Calculations with r2SCAN in VASP gave the band gap, electron affinity and ionisation energy of 18 films with (100) faces. The table below shows the results.

```
crystal         crystal structure              film  band gap (eV)  electron affinity (eV)  ionisation energy (eV)
MgBi2O6(100)             P4_2/mnm             9.7 Å          0.951                   7.218                   8.169
ZrSiS(100)                 P4/nmm             7.0 Å          0.153                   4.740                   4.894
Ga5P4N(100)                  Imm2             5.6 Å          0.842                   4.691                   5.533
PbSbS2Br(100)                C2/m            13.7 Å          1.193                   4.368                   5.561
GaIn3Te4(100)               I-42m             4.1 Å          0.865                   4.315                   5.180
Cu2GeSe3(100)                Imm2             4.0 Å          0.820                   4.080                   4.900
Cd2SeS(100)                Pmn2_1             6.4 Å          2.014                   3.981                   5.995
Si3Sn(100)                   P2/m  22.8 Å, H-capped          0.476                   3.936                   4.412
LaTi2TaO8(100)              I-4m2            10.6 Å          3.134                   3.855                   6.989
ZnCdHgTe3(100)               Imm2             6.7 Å          1.457                   3.817                   5.274
AlInAsP(100)               Pmn2_1             4.1 Å          2.206                   3.625                   5.831
PbHBrO(100)                  Pnma            10.9 Å          3.271                   3.545                   6.815
Mg2SeS(100)                  Pmmn             7.5 Å          2.139                   3.274                   5.413
YSc4N5(100)                  C2/m             9.3 Å          0.881                   2.973                   3.853
HfO2(100)                I4_1/amd             8.0 Å          4.790                   2.208                   6.997
SrCl2(100)                   Pnnm             9.9 Å          5.743                   2.025                   7.768
Al2O3(100)                   C2/m            11.5 Å          5.283                   1.937                   7.220
K5Br2Cl3(100)                C2/m             6.6 Å          3.930                   1.611                   5.541
```

Most crystals with a larger electron affinity show a smaller band gap. Compare MgBi2O6(100) and Si3Sn(100). The electron affinity is 7.218 eV for MgBi2O6(100) and 3.936 eV for Si3Sn(100). The band gap is 0.951 eV for MgBi2O6(100) and 0.476 eV for Si3Sn(100). So MgBi2O6(100) has the larger electron affinity but the larger band gap.

The 5 crystals that contain oxygen have a mean band gap of 3.486 eV. The others have a mean of 1.748 eV. The smallest band gap is found for ZrSiS(100), with 0.153 eV. The largest is found for SrCl2(100), with 5.743 eV.